Crystals of space group P-3m1 that contain oxygen and their calculated minimum direct gaps

Calculated values of the minimum direct gaps for 10 crystals of space group P-3m1 that contain oxygen are summarized below. The calculations used PBE as implemented in FLEUR MaX-R8.1. The calculations start from structures that had been relaxed with PBEsol. Unlike the other columns, the mean atomic mass is fixed by the formula and was not calculated.

| crystal | mean atomic mass (u) | minimum direct gap (eV) |
|---|---|---|
| ScInCu2O4 | 43.86 | 1.13 |
| Na2ScInO4 | 33.72 | 1.32 |
| Ce2ZrO6 | 51.94 | 1.93 |
| Hf2TiO6 | 55.65 | 2.01 |
| LaScO3 | 46.37 | 2.98 |
| La2SO2 | 68.38 | 3.27 |
| Zr2HfO6 | 50.77 | 3.77 |
| La2O3 | 65.16 | 3.96 |
| LaYO3 | 55.16 | 3.97 |
| Mg2SiO4 | 20.10 | 4.80 |

The minimum direct gap does not follow the mean atomic mass in any evident way here.